Results for crystals of space group Immm that contain oxygen: formation energy and band gap

This table collects calculated values of formation energy and band gap for 6 crystals of space group Immm that contain oxygen. The calculations used LDA as implemented in VASP. The mean atomic mass in the table comes from the chemical formula, not from the calculations.

| crystal | mean atomic mass (u) | formation energy (eV/atom) | band gap (eV) |
|---|---|---|---|
| SiSnPb2O8 | 57.4 | -1.8031 | 0.000 |
| Lu2TaN3O | 84.1 | -1.9374 | 0.000 |
| TiGeO4 | 30.7 | -2.6457 | 3.058 |
| ZrSiGe2O8 | 32.7 | -2.6591 | 2.566 |
| HfSi3O8 | 32.6 | -3.1969 | 3.452 |
| Hf3SiO8 | 57.6 | -3.6443 | 2.661 |

As a rule, a larger band gap goes with a lower mean atomic mass, though the rule need not hold for every pair. The tendency does not hold for HfSi3O8 and TiGeO4. Although the band gap is larger for HfSi3O8, at 3.452 eV compared with 3.058 eV, its mean atomic mass of 32.6 u is higher than the 30.7 u of TiGeO4.